For 8 crystals with the wurtzite structure, the table gives the lattice parameter a and minimum direct gap as calculated in VASP at the rVV10 level.

```
crystal   a (Å)  minimum direct gap (eV)
AlN      3.1358                    4.028
BP       3.2090                    2.839
GaP      3.8954                    1.192
ZnS      3.8529                    1.814
AlP      3.8930                    2.337
InP      4.2185                    0.261
GeSe     4.8050                    1.352
BN       2.5627                    8.228
```

Crystals with a larger lattice parameter a mostly have a smaller minimum direct gap. The tendency does not hold for AlP and ZnS. Although AlP has a larger lattice parameter a (3.8930 Å against 3.8529 Å), its minimum direct gap of 2.337 eV is larger than the 1.814 eV of ZnS. Of all entries, GeSe has the largest lattice parameter a (4.8050 Å) and BN the smallest lattice parameter a (2.5627 Å). Down the group, the lattice parameter a rises without a break: BP 3.2090 Å, AlP 3.8930 Å, GaP 3.8954 Å, InP 4.2185 Å.